The following table gives calculated values for the defect formation energy and outward shift of the neighbours of 17 point defects in crystals that contain gallium. The calculations were carried out in MACE 0.3.16 with MACE-MPA-0.

```
crystal      crystal structure                                                       defect  defect formation energy (eV)  mean outward shift of neighbours (Å)
AlGaIn2P4                   Cm             P-on-Ga antisite (site 1 of 2), cell of 32 atoms                          2.04                                 -0.08
Ga2InAu2              P6_3/mmc                                 Au vacancy, cell of 29 atoms                          1.16                                 -0.18
GaSb               zinc blende                          Sb-on-Ga antisite, cell of 32 atoms                          0.70                                  0.20
Al5GaSb4As2                 C2                   Al vacancy (site 5 of 5), cell of 35 atoms                          1.91                                 -0.21
ScAlGa2O6                   R3                          Ga-on-Al antisite, cell of 40 atoms                          2.91                                  0.06
Li2Zn2GaSb                  Pm  Ga-on-Sb antisite (next to 6 Li and 5 Zn), cell of 36 atoms                          0.29                                 -0.11
AlGa3Sb2As2                R3m  As-on-Ga antisite (next to 3 As and 1 Sb), cell of 32 atoms                          1.34                                  0.07
GaInP2                   P-4m2                                 Ga vacancy, cell of 31 atoms                          2.68                                 -0.10
GaAlN2                    P3m1          N vacancy (next to 1 Al and 3 Ga), cell of 35 atoms                          3.69                                 -0.08
GaP                       R-3m                                 Ga vacancy, cell of 27 atoms                          2.25                                  0.01
GaInN2                   P-4m2                                 Ga vacancy, cell of 31 atoms                          5.95                                  0.27
LiGaSe2                    R3m         Se vacancy (next to 3 Ga and 1 Li), cell of 27 atoms                          2.65                                 -0.07
AlGa3As2P2                 R3m                          Ga-on-Al antisite, cell of 32 atoms                          0.24                                  0.01
GaBSb2                     R3m                          Sb-on-Ga antisite, cell of 28 atoms                          0.77                                  0.20
Hf5Ga3                P6_3/mcm                                 Ga vacancy, cell of 31 atoms                          2.99                                 -0.02
GaInCu2O4                P-6m2            Ga-on-Cu antisite (site 1 of 3), cell of 48 atoms                         -0.22                                 -0.09
GaMo3                    Pm-3n                          Ga-on-Mo antisite, cell of 32 atoms                          0.41                                  0.01
```

In this table, defect formation energy and outward shift of the neighbours show no clear relation to each other.